### Crystals of space group Fmmm: density and volume per atom

Using PBEsol in VASP 6.6.1, we calculated the density and volume per atom of 13 crystals of space group Fmmm, and the results are listed below. The column for mean atomic mass is taken from the formula of each crystal, not from the calculations.

| crystal | mean atomic mass (u) | density (g/cm³) | volume per atom (Å³) |
|---|---|---|---|
| Tl | 204.38 | 11.5 | 29.4 |
| Ta | 180.95 | 16.2 | 18.5 |
| Ba | 137.33 | 4.0 | 57.7 |
| Sn | 118.71 | 7.3 | 26.9 |
| Pd | 106.42 | 11.2 | 15.8 |
| Nb2Ru | 95.63 | 9.9 | 16.1 |
| Zr | 91.22 | 6.7 | 22.6 |
| Y | 88.91 | 4.6 | 31.8 |
| Se | 78.97 | 5.2 | 25.2 |
| Zn | 65.38 | 7.5 | 14.5 |
| K | 39.10 | 0.9 | 72.7 |
| Na | 22.99 | 1.1 | 36.3 |
| HCl | 18.23 | 1.6 | 19.1 |

For volume per atom, the extremes are K (72.7 Å³), with the largest value, and Zn (14.5 Å³), with the smallest value. In most cases, the crystals with a higher density show a smaller volume per atom.

Counterexample: Tl, density 11.5 g/cm³, volume per atom 29.4 Å³, against HCl, density 1.6 g/cm³, volume per atom 19.1 Å³. The density is higher for Tl, the volume per atom larger. Tl is the denser of the two even though its volume per atom is larger. The reason is the atomic mass: its atoms average 204.38 u, against 18.23 u for HCl. Since density is mean atomic mass over volume per atom, the heavier atoms more than make up for the extra room.